**Surface energy and work function for a set of films with (11-20) faces**

We calculated the surface energy and work function of 8 films with (11-20) faces with PBE, using VASP 6.6.1. The results are collected in the table.

| crystal | crystal structure | film | surface energy (J/m²) | work function (eV) |
|---|---|---|---|---|
| WMoN2(11-20) | P6_3/mmc | 7.2 Å | 2.38 | 4.4 |
| KBiO3(11-20) | R-3c | 12.1 Å | 0.65 | 6.3 |
| Al4CoAg(11-20) | R-3m | 4.1 Å | 1.18 | 4.0 |
| NiRu(11-20) | R-3m | 5.2 Å | 2.53 | 4.6 |
| Al4AuPd(11-20) | R-3m | 6.4 Å | 1.20 | 4.5 |
| Y2C(11-20) | R-3m | 7.2 Å | 1.23 | 2.8 |
| Ir(11-20) | hcp | 8.3 Å | 2.70 | 5.0 |
| NbN(11-20) | WC type | 11.8 Å | 2.85 | 4.1 |

In this table, the work function and the surface energy show no clear relation. No crystal in the table exceeds the work function of KBiO3(11-20), which is 6.3 eV, and none falls below that of Y2C(11-20), which is 2.8 eV.